### Crystals of space group P3m1 that contain sulfur, density and Debye temperature

Here are 15 crystals of space group P3m1 that contain sulfur. Their density and Debye temperature were calculated with PET-OMAD-S in UPET.

```
crystal    density (g/cm³)  elastic Debye temperature (K)
Hg4TeSe2S              7.9                          136.9
Hg4Te2SeS              7.9                          132.2
Hg2SeS                 7.9                          147.6
CdSn2Se2S              6.2                          213.1
Cd2HgS3                5.8                          189.4
Cd4TeSe2S              5.5                          180.1
Cd2TeS                 5.5                          161.4
Cd2SeS                 5.3                          192.3
ZnCdSeS                5.1                          239.0
Zn2SeS                 4.8                          308.4
CdZnS2                 4.6                          269.1
Zn3BeSeS3              4.2                          368.3
Mg2HgS3                4.1                          232.5
Zn3BeS4                3.8                          393.6
Mg4TeSe2S              3.2                          211.2
```

In the series Zn2SeS 4.8 g/cm³, Cd2SeS 5.3 g/cm³, Hg2SeS 7.9 g/cm³, the density increases with every step down the group. Crystals with a higher density mostly have a lower Debye temperature. Zn2SeS breaks the pattern relative to Mg4TeSe2S, with a higher density (4.8 g/cm³ vs 3.2 g/cm³) but a higher Debye temperature (308.4 K vs 211.2 K).